I ran 6 crystals of space group P-6m2 that contain oxygen through VASP 6.6.1 at the PBE+D3(BJ) level. The table gives their lattice parameter a and formation energy.

| crystal | a (Å) | formation energy (eV/atom) |
|---|---|---|
| TiWO4 | 2.851 | −2.1886 |
| NbSbO4 | 3.056 | −1.4206 |
| GaInO2 | 3.280 | −1.2558 |
| TaAlO4 | 2.924 | −2.0162 |
| In2CdSiO6 | 3.483 | −1.5609 |
| WMo3O8 | 2.819 | −1.9013 |

If you sort by formation energy, the lattice parameter a mostly rises along with it. A higher formation energy tends to mean a larger lattice parameter a. In2CdSiO6 and NbSbO4 are a counterexample. With −1.4206 eV/atom against −1.5609 eV/atom, NbSbO4 has the higher formation energy. But its lattice parameter a is smaller: 3.056 Å, against 3.483 Å for In2CdSiO6. WMo3O8 has the smallest lattice parameter a here, 2.819 Å. At the other end is In2CdSiO6, with 3.483 Å.